For 6 crystals of space group Pmn2_1, the mean nearest-neighbour distance, Poisson's ratio and Debye temperature below were calculated with GFN1-xTB in tblite.

```
crystal  mean nearest-neighbour distance (Å)  Poisson's ratio  elastic Debye temperature (K)
GaAlP2                                  2.40             0.28                         412.01
GaAlAs2                                 2.44             0.30                         297.97
Al2AsP                                  2.38             0.29                         391.36
In3AsP2                                 2.59             0.35                         229.66
Ge7Sn                                   2.50             0.32                         265.84
B2PN                                    1.69             0.18                        1228.47
```

In3AsP2 has the highest Poisson's ratio in the table (0.35), and B2PN has the lowest (0.18). Sorted by Debye temperature, the crystals fall in exactly the reverse order of that by Poisson's ratio. Averaged over the 3 crystals that contain arsenic, the Poisson's ratio is 0.31. The remaining crystals average 0.26.